For 13 crystals of space group P-6m2, the formation energy and volume per atom were calculated with r2SCAN, using VASP, and are listed below.

```
crystal    formation energy (eV/atom)  volume per atom (Å³)
Mg3BiAs2P                     -0.2620                  29.5
TiCo6Mo                        0.0093                  11.1
Zn2PBr                        -0.2012                  21.9
Ag4BC3                         0.7510                  13.8
Ni2SeS                        -0.3045                  14.2
NbMo2N3                       -0.7337                  10.3
Ag4B3C                         0.5245                  13.1
LaLuO3                        -3.5385                  20.0
TaNbVN3                       -1.3197                  10.1
KZnCO3F                       -1.8706                  12.5
In2CdSiO6                     -1.7306                  12.8
SiPb3                          0.3664                  28.8
TaVPC                         -0.0827                  15.4
```

In the table, the volume per atom of Mg3BiAs2P (29.5 Å³) is the largest, and that of TaNbVN3 (10.1 Å³) the smallest. In this set, the volume per atom does not follow the formation energy in any clear way. A mean volume per atom of 22.3 Å³ is found for the 3 crystals that contain phosphorus, compared with 14.7 Å³ for the rest.